We calculate the band gaps of 8 crystals that contain hydrogen. We use PBE and run the calculations in SIESTA. The table below shows the results. We take the structures as relaxed with PBEsol. The formula fixes the mean atomic mass. The calculations do not produce it.

```
crystal	structure	mean atomic mass (u)	band gap (eV)
TaVH	Cm	77.6	0.00
Zn2NiH4	Cmmm	27.6	0.00
BaGa2H2	P-3m1	55.8	0.00
Rb2MgZnH6	Fm-3m	26.7	0.32
NaMnH3	cubic perovskite	16.2	0.50
Li2MgZnH6	Fm-3m	11.0	0.76
LaAlH6	R-3m	21.5	2.47
AlH3	Pnnm	7.5	3.17
```

The mean atomic mass and the band gap tend to move in opposite directions. A higher mean atomic mass usually goes with a smaller band gap. NaMnH3 has a mean atomic mass of 16.2 u and a band gap of 0.50 eV. LaAlH6 has a higher mean atomic mass, 21.5 u. Its band gap, 2.47 eV, is nonetheless larger. This pair goes against the trend.